**Overview of mean nearest-neighbour distance, shear modulus, minimum optical phonon frequency and elastic constant C33 for crystals that contain copper**

For 15 crystals that contain copper, the table lists mean nearest-neighbour distance, shear modulus, minimum optical phonon frequency and elastic constant C33. These are calculated values, obtained with MACE-MPA-0 in MACE.

| crystal | structure | mean nearest-neighbour distance (Å) | shear modulus (GPa) | min. optical phonon at Γ (cm⁻¹) | C33 (GPa) |
|---|---|---|---|---|---|
| CuAg | R-3m | 2.7535 | 34.6 | 89 | 167.46 |
| InCu2Au2Sb | I4mm | 2.7308 | 19.9 | 34 | 123.42 |
| Mn5CuSe6 | R-3 | 2.6673 | 19.3 | 36 | 94.31 |
| CdCu2Sn | P-6m2 | 2.6210 | 15.3 | 89 | 111.05 |
| CoCu3Sb2 | P4mm | 2.5872 | 33.5 | 77 | 142.33 |
| Mn3Al5CdCu3 | P4mm | 2.5843 | 34.1 | 57 | 99.36 |
| Al4NiCu2Pt | P4/mmm | 2.5602 | 32.7 | 66 | 161.54 |
| NiCu2Ru | R3m | 2.5506 | 72.7 | 85 | 297.78 |
| AlCuPt | P3m1 | 2.5451 | 48.4 | 86 | 271.14 |
| Al4CuIr | P4/mmm | 2.5378 | 54.6 | 93 | 257.62 |
| CoCu2 | I4/mmm | 2.5044 | 59.0 | 137 | 187.49 |
| CuIr2 | I4/mcm | 2.4210 | 52.8 | 64 | 448.79 |
| Sr3Fe2CuO6 | P4/mmm | 2.1744 | 53.7 | 74 | 140.27 |
| MgAl3GaCuO8 | R3m | 1.9455 | 79.3 | 149 | 330.06 |
| LiCuRu2O6 | R32 | 1.9120 | 54.7 | −190 | 187.52 |

The shear modulus ranges from 15.3 GPa for CdCu2Sn up to 79.3 GPa for MgAl3GaCuO8. The table suggests that the mean nearest-neighbour distance tends to be smaller in crystals whose shear modulus is higher, at least as a rule. There are exceptions, such as NiCu2Ru compared with CuIr2. The shear modulus is higher for NiCu2Ru, at 72.7 GPa rather than 52.8 GPa, and yet the mean nearest-neighbour distance is larger, at 2.5506 Å rather than 2.4210 Å. There's a further case with CuAg and CdCu2Sn. Of the two, CuAg has the higher shear modulus, 34.6 GPa compared with 15.3 GPa, but its mean nearest-neighbour distance of 2.7535 Å is larger than the 2.6210 Å of CdCu2Sn. Compare Al4CuIr and LiCuRu2O6: nearly equal in shear modulus (54.6 GPa, 54.7 GPa), yet clearly apart in mean nearest-neighbour distance (2.5378 Å, 1.9120 Å). In the table, a negative phonon frequency stands for an imaginary one, which means the structure isn't stable in this form.